Listed here are minimum optical phonon frequency, formation energy and shear modulus for 11 crystals that contain scandium. They were obtained from calculations with SevenNet 0.13.0 at the SevenNet-0+D3(BJ) level.

```json
[
  {"crystal": "Sc4AlN5", "structure": "R-3m", "min. optical phonon at Γ (cm⁻¹)": 116.6, "formation energy (eV/atom)": -1.947, "shear modulus (GPa)": 116.9},
  {"crystal": "Sc4InN5", "structure": "Immm", "min. optical phonon at Γ (cm⁻¹)": 126.1, "formation energy (eV/atom)": -1.682, "shear modulus (GPa)": 103.4},
  {"crystal": "NaScTi2O6", "structure": "Fm-3m", "min. optical phonon at Γ (cm⁻¹)": -322.1, "formation energy (eV/atom)": -2.795, "shear modulus (GPa)": 95.2},
  {"crystal": "ScAlInN3", "structure": "P3m1", "min. optical phonon at Γ (cm⁻¹)": 129.6, "formation energy (eV/atom)": -1.013, "shear modulus (GPa)": 85.4},
  {"crystal": "Ba2ScNbO6", "structure": "Fm-3m", "min. optical phonon at Γ (cm⁻¹)": 89.7, "formation energy (eV/atom)": -3.204, "shear modulus (GPa)": 85.1},
  {"crystal": "MgSc4ZnO8", "structure": "F-43m", "min. optical phonon at Γ (cm⁻¹)": 116.0, "formation energy (eV/atom)": -3.200, "shear modulus (GPa)": 61.7},
  {"crystal": "La2ScAlO6", "structure": "C2/m", "min. optical phonon at Γ (cm⁻¹)": 63.3, "formation energy (eV/atom)": -3.550, "shear modulus (GPa)": 61.2},
  {"crystal": "ScAl2Cu3O6", "structure": "C2/m", "min. optical phonon at Γ (cm⁻¹)": 57.5, "formation energy (eV/atom)": -2.199, "shear modulus (GPa)": 59.2},
  {"crystal": "ScIn3O6", "structure": "R3", "min. optical phonon at Γ (cm⁻¹)": 124.8, "formation energy (eV/atom)": -2.156, "shear modulus (GPa)": 57.0},
  {"crystal": "ScAl2BiO6", "structure": "P2_1/c", "min. optical phonon at Γ (cm⁻¹)": -67.1, "formation energy (eV/atom)": -2.618, "shear modulus (GPa)": 56.2},
  {"crystal": "ScAlCu2O4", "structure": "C2/m", "min. optical phonon at Γ (cm⁻¹)": 96.0, "formation energy (eV/atom)": -2.236, "shear modulus (GPa)": 54.2}
]
```

The highest minimum optical phonon frequency in the table belongs to ScAlInN3 (129.6 cm⁻¹), the lowest to NaScTi2O6 (-322.1 cm⁻¹). Crystals with a higher minimum optical phonon frequency tend to have a higher formation energy as well, though not in every case.

MgSc4ZnO8 and ScAl2Cu3O6 do not follow this tendency. MgSc4ZnO8 has the higher minimum optical phonon frequency (116.0 cm⁻¹ against 57.5 cm⁻¹), but its formation energy (-3.200 eV/atom) is lower than that of ScAl2Cu3O6 (-2.199 eV/atom). A further exception is Ba2ScNbO6. Its minimum optical phonon frequency is higher than that of ScAl2BiO6 (89.7 cm⁻¹ against -67.1 cm⁻¹), yet its formation energy is lower (-3.204 eV/atom against -2.618 eV/atom). Sc4AlN5 and MgSc4ZnO8 have nearly the same minimum optical phonon frequency (116.6 cm⁻¹ and 116.0 cm⁻¹) but clearly different formation energies (-1.947 eV/atom and -3.200 eV/atom). Where the table lists a negative phonon frequency, that frequency is imaginary, and the corresponding structure is not stable in this form.